# Calculated band gaps for crystals of three elements

Calculated values of band gaps for 11 crystals of three elements follow. Method: LDA, program: VASP. The crystal structures had been relaxed with HSE06 before these calculations. Mean atomic mass needs no calculation. The formula fixes it.

| crystal | structure | band gap (eV) | mean atomic mass (u) |
|---|---|---|---|
| Mg2GeO4 | I-42d | 3.3 | 26.46 |
| SiPbO4 | F-43m | 1.2 | 49.88 |
| ZnMoO4 | P2/c | 2.3 | 37.55 |
| LuNbO4 | I4_1/a | 3.8 | 55.31 |
| RhSbS | P2_13 | 0.9 | 85.58 |
| SnPb6Te7 | R-3m | 0.6 | 161.08 |
| Pb5Te3Se2 | R-3m | 0.5 | 157.67 |
| ZrZnN2 | P3m1 | 2.1 | 46.15 |
| ZnSiO3 | R-3 | 3.9 | 28.29 |
| ZnGeO3 | Pnma | 2.1 | 37.20 |
| MgSn2S3 | Immm | 0.0 | 59.65 |

ZnSiO3 has the largest band gap in the table, 3.9 eV, and MgSn2S3 the smallest, 0.0 eV. A larger band gap tends to go with a lower mean atomic mass in this set. LuNbO4 and ZnGeO3 go against this: LuNbO4 has the larger band gap (3.8 eV against 2.1 eV), yet its mean atomic mass is higher, 55.31 u against 37.20 u. Averaged over the 6 crystals that contain oxygen, the band gap is 2.8 eV. The remaining entries average 0.8 eV.